## Computed values: Debye temperature and Poisson's ratio of crystals that contain boron

Below you will find 18 crystals that contain boron. Their Debye temperature and Poisson's ratio were calculated with MACE-MPA-0, and MACE was the program used.

```
crystal        structure  elastic Debye temperature (K)  Poisson's ratio
Ge2B12C               Cm                          712.5            0.273
LuTiB4              Immm                          843.7            0.141
GaSnBO4             Pnma                          398.2            0.268
Y2Re4Si2BC          C2/m                          327.3            0.340
B3P2N               Imm2                          887.4            0.268
VMn3Al2B4             Cm                          791.2            0.239
CoNiB               Ima2                          588.9            0.309
ErCoCuB2           I-4m2                          457.4            0.261
TiNi5Si2B           Amm2                          445.5            0.355
VWB4                Pmma                          738.4            0.237
B8Sb4AsP3          I-4m2                          418.9            0.335
MoB4                Immm                         1005.2            0.193
NaBSe2              Amm2                          209.9            0.316
Al2In4B2SbAs7       Amm2                          243.3            0.335
Ga2Ni6B            P-62m                          430.8            0.321
Al2B2SbP3           Fmm2                          415.9            0.318
GaBPN               P3m1                          537.3            0.258
KNa7B4O10             P1                          423.1            0.299
```

As a general pattern, the Poisson's ratio tends to be lower where the Debye temperature is higher. Some crystals may not follow it. Looking closely, TiNi5Si2B and NaBSe2 do not fit the pattern. The Debye temperature is 445.5 K for TiNi5Si2B and 209.9 K for NaBSe2, while the Poisson's ratio is 0.355 for TiNi5Si2B and 0.316 for NaBSe2, so the Poisson's ratio of TiNi5Si2B is higher. Of the crystals listed, 3 contain antimony. Their mean Debye temperature is 359.4 K, while the others have a mean of 586.5 K. The highest Debye temperature belongs to MoB4, at 1005.2 K. At the other end sits NaBSe2, whose Debye temperature of 209.9 K is the lowest in the table.